Below are the density and mean nearest-neighbour distance of 7 crystals that contain zirconium. The calculations used PET-OMat-S as implemented in UPET. Unlike the other columns, the mean atomic mass is fixed by the formula alone.

```
crystal      structure  density (g/cm³)  mean atomic mass (u)  mean nearest-neighbour distance (Å)
ZrGeO4          I4_1/a             5.86                    38                                1.855
ZrTiPd2Si4          Pm             6.13                    58                                2.502
La2ZrCoO6       P4/mmm             6.52                    52                                2.144
LiZrNbAg          Pmm2             6.79                    75                                2.700
ZrCo6Si3Ge3      P-6m2             7.52                    57                                2.403
ZrNb2           I4/mmm             7.71                    92                                2.874
ZrRuP            P-62m             8.05                    74                                2.552
```

The mean nearest-neighbour distance and the mean atomic mass put the crystals in identical order. The mean nearest-neighbour distance is largest for ZrNb2, at 2.874 Å, and smallest for ZrGeO4, at 1.855 Å.